The table lists the gap between filled and empty levels and outward shift of the neighbours of 7 tellurium vacancies, all calculated with PBEsol in VASP.

\begin{tabular}{lrrrr}
\hline
crystal & crystal structure & defect & gap between filled and empty levels (eV) & mean outward shift of neighbours (Å) \\
\hline
Zn2HgTe2Se & P3m1 & Te vacancy (next to 3 Hg and 1 Zn), cell of 23 atoms & 0.18 & -0.387 \\
Sn2TeSe & R-3m & Te vacancy, cell of 27 atoms & 0.00 & -0.202 \\
CdTe & I-4m2 & Te vacancy, +0.75\% biaxial strain in the (001) plane, cell of 31 atoms & 1.09 & -0.108 \\
Mg3TeC & Pm-3m & Te vacancy, cell of 39 atoms & 0.00 & -0.045 \\
MgCd4Te2Se3 & Cm & Te vacancy (next to 4 Cd), cell of 29 atoms & 1.25 & -0.427 \\
Cd2TeSe & R3m & Te vacancy, cell of 27 atoms & 0.87 & -0.399 \\
InSbTe3 & – & Te vacancy (next to 3 In and 3 Sb), sheet, cell of 19 atoms & 0.00 & 0.010 \\
\hline
\end{tabular}

The Te vacancy in InSbTe3 reaches the largest outward shift of the neighbours in the table (0.010 Å), while the Te vacancy in MgCd4Te2Se3 has the smallest (-0.427 Å). In most pairs of crystals, the one with the larger outward shift of the neighbours has the smaller gap between filled and empty levels. An exception appears between the Te vacancy in CdTe (outward shift of the neighbours -0.108 Å, gap between filled and empty levels 1.09 eV) and the Te vacancy in Zn2HgTe2Se (outward shift of the neighbours -0.387 Å, gap between filled and empty levels 0.18 eV). The outward shift of the neighbours is larger for the Te vacancy in CdTe, but its gap between filled and empty levels is larger. Crystals that contain selenium (4 in the table) reach a mean outward shift of the neighbours of -0.354 Å, compared with -0.048 Å for the rest.